### Calculated change in volume per atom and distance to the site's neighbours for point defects in crystals that contain molybdenum

This table gathers calculated change in volume per atom and distance to the site's neighbours for 11 point defects in crystals that contain molybdenum. The calculations were done in UPET with PET-OMat-S+D3(BJ).

| crystal | crystal structure | defect | change in volume (%) | mean distance to neighbours (Å) |
|---|---|---|---|---|
| W3MoSe3S5 | Cm | Bi-doped, cell of 24 atoms | 2.3 | 2.84 |
| MoTeSe | P-6m2 | Sb-doped, cell of 24 atoms | -0.5 | 2.75 |
| Mo4TeSe4S3 | Cm | Sb-doped, cell of 24 atoms | 1.1 | 2.74 |
| W2Mo2Se5S3 | P3m1 | Sb-doped, cell of 36 atoms | 1.9 | 2.74 |
| Mo4Se3S5 | Cm | 25% Sc | 3.4 | 2.55 |
| WMoS4 | P-6m2 | 25% Sb, +2.25% biaxial strain in the (0001) plane | 0.1 | 2.53 |
| WMoTeS3 | P3m1 | Cl-doped, cell of 24 atoms | 0.9 | 2.51 |
| Mo3SeS5 | Cm | 6.67% Cl | 0.4 | 2.47 |
| WMoSe3S | P3m1 | P-doped, −2% biaxial strain in the (0001) plane, cell of 24 atoms | -0.8 | 2.45 |
| Mo4Te3SeS4 | P3m1 | 25% V | -1.1 | 2.39 |
| WMo3Se2S6 | P3m1 | 16.7% N | -0.9 | 2.00 |

The distance to the site's neighbours spans from 2.00 Å for WMo3Se2S6 with 16.7% N to 2.84 Å for Bi-doped W3MoSe3S5. The change in volume per atom and the distance to the site's neighbours mostly rise together here. The tendency does not hold everywhere. Compare Mo4Se3S5 with 25% Sc and Sb-doped MoTeSe: the change in volume per atom is 3.4 % for Mo4Se3S5 with 25% Sc and -0.5 % for Sb-doped MoTeSe, while the distance to the site's neighbours is 2.55 Å for Mo4Se3S5 with 25% Sc and 2.75 Å for Sb-doped MoTeSe, so the distance to the site's neighbours of Mo4Se3S5 with 25% Sc is smaller.